Films with (10-11) faces that contain tellurium: calculated work function and mean nearest-neighbour distance

The table below lists the work function and mean nearest-neighbour distance of 7 films with (10-11) faces that contain tellurium, calculated with PBEsol in VASP 6.6.1.

```
crystal             crystal structure                     film  work function (eV)  mean nearest-neighbour distance (Å)
Te(10-11)                      P3_221                   14.8 Å               4.614                                 2.90
GeSb2Te4(10-11)                  R-3m                    3.7 Å               4.884                                 2.88
Te6Se(10-11)                        –  15 Å, Se at the surface               5.606                                 2.75
GeSb2Te2Se2(10-11)               R-3m                    3.5 Å               4.785                                 2.74
Te6S(10-11)                         –   15 Å, S at the surface               5.960                                 2.71
PtTe(10-11)                      R-3m                    6.8 Å               4.364                                 2.59
NiTe2(10-11)                CdI2 type                   11.1 Å               4.903                                 2.51
```

At the two ends of the work function range stand Te6S(10-11), at the top with 5.960 eV, and PtTe(10-11), at the bottom with 4.364 eV. No clear relation between mean nearest-neighbour distance and work function shows up in this table.